Minimum optical phonon frequency and mean nearest-neighbour distance results for crystals of space group P-62m

For 7 crystals of space group P-62m, the minimum optical phonon frequency and mean nearest-neighbour distance were calculated at the PBEsol level in VASP. The results are tabulated below.

\begin{tabular}{lrr}
\hline
crystal & min. optical phonon at Γ (cm⁻¹) & mean nearest-neighbour distance (Å) \\
\hline
BaNaP & 66.7 & 3.10 \\
CaCuP & 100.6 & 2.63 \\
AlAu5 & 57.3 & 2.82 \\
TaPdSi & 78.9 & 2.49 \\
K5LiSe3 & 32.6 & 2.91 \\
SrAs & 87.5 & 2.85 \\
SrF2 & 59.6 & 2.48 \\
\hline
\end{tabular}

The largest mean nearest-neighbour distance in the table belonged to BaNaP, at 3.10 Å, and the smallest to SrF2, at 2.48 Å. The mean nearest-neighbour distance and the minimum optical phonon frequency appeared unrelated for this set.